### Table of shear modulus, minimum direct gap and Debye temperature for crystals that contain selenium

Listed below are the shear modulus, minimum direct gap and Debye temperature of 11 crystals that contain selenium. The numbers come from calculations with LDA as the method and SIESTA 5.4.2 as the code. The column of mean atomic mass comes from the formula, not from the calculations.

```
crystal               shear modulus (GPa)  minimum direct gap (eV)  elastic Debye temperature (K)  mean atomic mass (u)
MgPbSe2 (R-3m)                       33.9                      0.9                            258                 97.36
Li2Se (antifluorite)                 28.5                      3.5                            393                 30.95
NaLiSe (P4/nmm)                      20.5                      2.6                            319                 36.30
BeCd2Se3 (P3m1)                      18.3                      1.0                            212                 78.46
ZnCd2Se3 (P3m1)                      16.2                      0.6                            192                 87.85
CsLiSe (P4/nmm)                      14.8                      2.4                            199                 72.94
MgCd2Se3 (P3m1)                      14.6                      1.0                            192                 81.01
Cd2TeSe (R3m)                        14.6                      0.2                            168                107.85
Cd3Te2Se (I-4m2)                     14.4                      0.5                            166                111.90
RbLiSe (P4/nmm)                      14.2                      2.5                            219                 57.13
MgCdHgSe3 (P3m1)                     13.1                      0.3                            168                 95.70
```

In the Debye temperature column, the top value is found for Li2Se and the bottom value for Cd3Te2Se, 393 K and 166 K respectively. As a rule, where the Debye temperature is higher, the minimum direct gap is larger too. MgPbSe2 and CsLiSe go against this tendency: MgPbSe2 has the higher Debye temperature (258 K against 199 K), yet its minimum direct gap is smaller, 0.9 eV against 2.4 eV. Splitting the table into the 6 crystals that contain cadmium and the rest gives mean Debye temperature values of 183 K and 278 K.